Here are 18 point defects in crystals that contain silicon with their defect formation energy and gap between filled and empty levels, calculated with PBEsol using VASP 6.6.1.

```
crystal     crystal structure                                                                      defect  defect formation energy (eV)  gap between filled and empty levels (eV)
Si3Ge                   P-4m2                                 Si vacancy (next to 4 Si), cell of 63 atoms                          3.55                                     0.000
Si11Ge5                    Pm                                 Si vacancy (site 1 of 11), cell of 31 atoms                          2.46                                     0.000
Si5Ge                    Imm2                        Si vacancy (next to 2 Ge and 2 Si), cell of 29 atoms                          3.21                                     0.000
Si2GeN4                    Pm                                   N vacancy (site 8 of 8), cell of 27 atoms                          4.47                                     0.000
ZnSiAs2            I2_12_12_1  Zn-on-Si antisite, −1% biaxial strain in the (100) plane, cell of 32 atoms                          0.99                                     0.000
Si9Ge                      Cm                                  Si vacancy (site 5 of 9), cell of 29 atoms                          3.46                                     0.000
HfSiC2                 P6_3mc                  Si-on-C antisite (next to 3 Hf and 1 Si), cell of 32 atoms                          4.22                                     0.000
Sc2TiSiO7                  Cm                                           Cu interstitial, cell of 34 atoms                          3.27                                     0.000
SiGe3                     R3m                                           Ge interstitial, cell of 29 atoms                          3.33                                     0.000
Si4Ge                     R3m                                  Si vacancy (site 7 of 8), cell of 29 atoms                          3.54                                     0.000
TiSiC2                   P3m1                  Si-on-C antisite (next to 3 Si and 1 Ti), cell of 36 atoms                          1.71                                     0.420
TiSiN2O                    Cc                                                Si vacancy, cell of 29 atoms                         10.05                                     0.747
Si2Ge3SnN8                 Pm                           Sn-on-Si antisite (site 1 of 2), cell of 28 atoms                          4.19                                     2.029
Si5SnN8                  R-3m                                            O interstitial, cell of 29 atoms                          0.29                                     2.069
SiC                  wurtzite                                          C-on-Si antisite, cell of 36 atoms                          3.05                                     2.118
MgZnSi2N4                  Pc                                         Zn-on-Mg antisite, cell of 32 atoms                          1.60                                     3.432
Si3N4                   I-43d                                            O interstitial, cell of 57 atoms                          1.73                                     3.598
SiO2                    I-4m2                                   O vacancy (site 3 of 3), cell of 29 atoms                          5.77                                     4.839
```

As far as this table goes, knowing the gap between filled and empty levels tells you little about the defect formation energy.

All defects here are neutral. Their energies refer to atoms exchanged with the pure elements.